**The density and elastic constant C44 of crystals that contain niobium**

The density and elastic constant C44 of 11 crystals that contain niobium are shown below. They were computed with the unnamed plane-wave code at the r2SCAN level.

| crystal | structure | density (g/cm³) | C44 (GPa) |
|---|---|---|---|
| ZrNbMo2 | Heusler | 8.92 | 17.4 |
| NbP | rock salt | 6.33 | 53.2 |
| Nb2C | CdI2 type | 7.75 | 78.3 |
| TaNbGe | P3m1 | 10.52 | 78.6 |
| NbPt3 | Cu3Au type | 17.94 | 83.0 |
| NbAl5Pt2 | I4/mmm | 8.38 | 89.4 |
| NbVCS | R3m | 6.11 | 96.0 |
| Nb3Al2W3 | R32 | 11.25 | 104.1 |
| Nb4C3N | Pm-3m | 7.87 | 166.3 |
| TaNb2P3 | P-6m2 | 7.98 | 191.0 |
| NbMoCN | P3m1 | 8.37 | 256.4 |

These crystals show no clear trend in the elastic constant C44 with the density.